### Crystals that contain nickel: maximum atomic spin moment and degree of spin polarisation near the Fermi level

The rows hold 19 crystals that contain nickel. Their maximum atomic spin moment and degree of spin polarisation near the Fermi level are calculated values, obtained with r2SCAN in Quantum ESPRESSO 7.5. All crystal structures had been relaxed with PBE before these calculations. Mean atomic masses follow from the formulas. They are not results of the calculations.

```
crystal            mean atomic mass (u)  max. spin moment of an atom (μB)  degree of spin polarisation (%)
MnFeNiPd (Pmmm)                    69.0                             3.964                            48.00
MnFeNiPt (Pmmm)                    91.1                             3.929                            48.65
MnNi2Mo (P4/mmm)                   67.1                             3.849                            17.37
MnZnNi2 (Pmmm)                     59.4                             3.824                             0.93
MnFeNi2 (Pmmm)                     57.0                             3.763                            49.70
MnFeCo3Ni3 (P4mm)                  58.0                             3.682                            51.38
Fe2Ni3Pt3 (Cmmm)                  109.1                             3.549                            53.68
MnCoNi (P3m1)                      57.5                             3.519                            70.55
MnCoNiRu (Pmmm)                    68.4                             3.516                             2.37
Fe3NiPdPt (Pmm2)                   88.0                             3.361                            57.29
FeCoNiPd (Pmmm)                    70.0                             3.341                            49.03
FeNi6Pt (P4/mmm)                   75.4                             3.317                            70.53
ZnFeNi2 (Pmmm)                     59.7                             3.240                            44.15
FeNi (P4mm)                        57.3                             3.108                            61.34
CoNiPtRu (Pmmm)                   103.4                             2.249                            22.49
CoNi6Pt (P4/mmm)                   75.8                             2.176                            72.95
TiAlCoNi (P4mm)                    48.1                             1.347                            37.21
Ni3Pt (Cmmm)                       92.8                             0.875                            72.94
NbAlCoNi (P4mm)                    59.4                             0.413                             3.92
```

Across these rows, maximum atomic spin moment and degree of spin polarisation near the Fermi level vary without a clear pattern. The maximum atomic spin moment of MnZnNi2 is 3.824 μB, that of MnFeNi2 is 3.763 μB, nearly the same. The degree of spin polarisation near the Fermi level is 0.93 % for MnZnNi2 but 49.70 % for MnFeNi2.